Crystals of space group C2/m that contain phosphorus with their computed density of states near the Fermi level and formation energy

We calculated the density of states near the Fermi level and formation energy for 15 crystals of space group C2/m that contain phosphorus using PBEsol in VASP, and the results are gathered in the table.

| crystal | DOS within 0.2 eV of the Fermi level (states/eV per atom) | formation energy (eV/atom) |
|---|---|---|
| Au4PBrO4 | 0.57 | 0.1665 |
| Au4PIO4 | 0.49 | 0.1531 |
| BiP6 | 0.40 | 0.1513 |
| In2P3 | 0.23 | 0.0996 |
| Hg2P3 | 0.16 | 0.0845 |
| GaInSbP | 0.38 | 0.0787 |
| Al2P3 | 0.16 | 0.0525 |
| Ni2AsP | 0.44 | -0.4209 |
| WP2 | 0.27 | -0.4719 |
| LaCoP3 | 0.61 | -0.5265 |
| MoP2 | 0.22 | -0.6083 |
| Ta2Nb3P5 | 0.64 | -0.6302 |
| TaNb3P4 | 0.71 | -0.6546 |
| SrZrNi4P4 | 0.33 | -0.9150 |
| La5PN4 | 0.11 | -1.3640 |

The density of states near the Fermi level does not appear to depend in any clear way on the formation energy for these crystals. Of all entries, TaNb3P4 has the highest density of states near the Fermi level (0.71 states/eV per atom) and La5PN4 has the lowest density of states near the Fermi level (0.11 states/eV per atom).